**Computed band gap and effective hole mass of crystals of space group Cm**

This memo reports band gap and effective hole mass for 8 crystals of space group Cm. All values come from PBE calculations in CP2K. These calculations use structures previously relaxed with PBEsol.

| crystal | band gap (eV) | hole mass (mₑ) |
|---|---|---|
| YScGaN3 | 0.8 | 0.40 |
| TaNb5N10 | 0.8 | 0.55 |
| AlGaIn2Se6 | 1.0 | 0.58 |
| CdPbTe2 | 0.8 | 0.50 |
| Sc3Al2GaN6 | 2.6 | 1.52 |
| CdPbS2 | 1.2 | 0.94 |
| YGa5N6 | 1.6 | 1.38 |
| CdPbSe2 | 1.0 | 0.68 |

Crystals with a larger effective hole mass mostly have a larger band gap as well. Down the group, the band gap drops steadily: CdPbS2 1.2 eV, CdPbSe2 1.0 eV, CdPbTe2 0.8 eV.